Each of the 17 point defects in crystals that contain tellurium below appears with its distance to the site's neighbours and maximum gap near the Fermi level, computed with PBEsol in VASP.

| crystal | crystal structure | defect | mean distance to neighbours (Å) | max. gap near the Fermi level (eV) |
|---|---|---|---|---|
| Zn2TeSe | R3m | As-doped, cell of 28 atoms | 2.390 | 0.699 |
| TiRuTe | half-Heusler | Se-doped, cell of 24 atoms | 2.571 | 0.721 |
| MgCdTe2 | R3m | As-doped, +0.75% biaxial strain in the (0001) plane, cell of 28 atoms | 2.595 | 1.100 |
| BiSb3Te5Se | – | 10% P, sheet | 2.638 | 0.673 |
| Mg4Te3Se | P-4m2 | Cl-doped, cell of 32 atoms | 2.670 | 1.884 |
| WTe2 | – | Re-doped, sheet, cell of 36 atoms | 2.677 | 0.848 |
| ZnGaInTe4 | I-4 | Li-doped, cell of 35 atoms | 2.732 | 0.953 |
| Mg2TeSe | Pmn2_1 | Sb-doped, cell of 32 atoms | 2.797 | 1.094 |
| Bi2Sb2Te3S3 | – | Mg-doped, sheet, cell of 20 atoms | 2.821 | 0.667 |
| CdTe | R3m | 6.25% Cl, +1% biaxial strain in the (111) plane | 2.853 | 0.502 |
| ZnTe | P6_422 | I-doped, cell of 24 atoms | 2.928 | 0.563 |
| Sb2Te2Se | – | 7.14% As, sheet | 2.945 | 0.741 |
| GeTe | R3m | Bi-doped, +1% biaxial strain in the (0001) plane, cell of 32 atoms | 2.954 | 0.281 |
| Pb2TeSe | R-3m | Cd-doped, cell of 28 atoms | 2.978 | 0.648 |
| Cd2TeSe | Pmn2_1 | 12.5% I | 3.021 | 0.368 |
| GeSb2Te4 | – | 6.25% Br, sheet | 3.025 | 0.637 |
| BiSbTe3 | – | 14.3% Pb, sheet | 3.231 | 0.590 |

- In general, a larger maximum gap near the Fermi level goes with a smaller distance to the site's neighbours in this table, though not in every case.
- This does not hold for Sb-doped Mg2TeSe and As-doped Zn2TeSe. The maximum gap near the Fermi level of Sb-doped Mg2TeSe is larger (1.094 eV against 0.699 eV), while its distance to the site's neighbours is larger (2.797 Å against 2.390 Å).
- A mean maximum gap near the Fermi level of 1.359 eV holds for the 3 crystals that contain magnesium, against 0.635 eV for all others.
- The maximum gap near the Fermi level ranges from 0.281 eV for Bi-doped GeTe to 1.884 eV for Cl-doped Mg4Te3Se.